**Calculated density of states near the Fermi level and maximum atomic spin moment of crystals that contain palladium**

For 6 crystals that contain palladium, the table gives the density of states near the Fermi level and maximum atomic spin moment as calculated with r2SCAN in VASP. The crystal structures had been relaxed with PBEsol beforehand. The mean atomic mass requires no calculation beyond the formula.

| crystal | structure | DOS within 0.2 eV of the Fermi level (states/eV per atom) | max. spin moment of an atom (μB) | mean atomic mass (u) |
|---|---|---|---|---|
| Fe6CoPd | Amm2 | 0.4 | 3.0 | 63 |
| Fe4Co2NiPd | P4mm | 0.6 | 3.1 | 63 |
| Co3Cu2Pd | P3m1 | 0.6 | 2.0 | 68 |
| MnFeNiPd | P4mm | 0.5 | 3.8 | 69 |
| MnFePd6 | Fm-3m | 0.6 | 4.1 | 94 |
| MnFe2Pd5Pt2 | P4mm | 0.8 | 4.0 | 109 |

The maximum atomic spin moment and the mean atomic mass tend to rise together. Fe4Co2NiPd and Co3Cu2Pd run against this tendency. Fe4Co2NiPd has the larger maximum atomic spin moment, 3.1 μB against 2.0 μB, but its mean atomic mass, 63 u, is lower than the 68 u of Co3Cu2Pd.